The densities of states near the Fermi level of 10 crystals that contain germanium were calculated with r2SCAN. The program was GPAW 26.7.0. The results are in the table. The mean atomic mass needs no calculation of the crystal. The formula is enough.

| crystal | structure | mean atomic mass (u) | DOS within 0.2 eV of the Fermi level (states/eV per atom) |
|---|---|---|---|
| NbSi3Ge2C2 | Cmm2 | 43.31 | 0.39 |
| Cu2GeS3 | Imm2 | 49.32 | 0.06 |
| Cd3Ge3B2C2 | P-6m2 | 60.08 | 0.32 |
| Si3GeSn2 | P3m1 | 65.72 | 0.20 |
| CoGe2 | I4/mcm | 68.06 | 0.39 |
| Ru5Si4Ge | R-3m | 69.03 | 0.14 |
| GeAs | rock salt | 73.78 | 0.30 |
| NbWSi2Ge2 | C2/m | 79.70 | 0.24 |
| TiTaSiGe | Pmm2 | 82.38 | 0.48 |
| Ta3Si5Ge | C2 | 83.99 | 0.31 |

There is no clear connection between the mean atomic mass and the density of states near the Fermi level in these data. Of all the crystals, TiTaSiGe has the highest density of states near the Fermi level. It is 0.48 states/eV per atom. At the other end stands Cu2GeS3, with 0.06 states/eV per atom.